Below are the elastic constant C44, elastic constant C11 and lattice parameter a of 6 crystals with the bcc structure. All values come from MACE-MPA-0 calculations run in MACE.

| crystal | C44 (GPa) | C11 (GPa) | a (Å) |
|---|---|---|---|
| Co | 163 | 196 | 2.81 |
| Cu | 95 | 117 | 2.89 |
| Au | 52 | 133 | 3.31 |
| Ag | 57 | 76 | 3.32 |
| Sc | 19 | 29 | 3.66 |
| In | 6 | 32 | 3.80 |

Looking across the table, elastic constant C11 tends to fall as lattice parameter a rises, although the trend is not strict. Against this trend, Au has a larger lattice parameter a than Cu (3.31 Å and 2.89 Å), but its elastic constant C11 of 133 GPa is higher than the 117 GPa of Cu. Ranked by elastic constant C11, Co stands at the top with 196 GPa and Sc at the bottom with 29 GPa.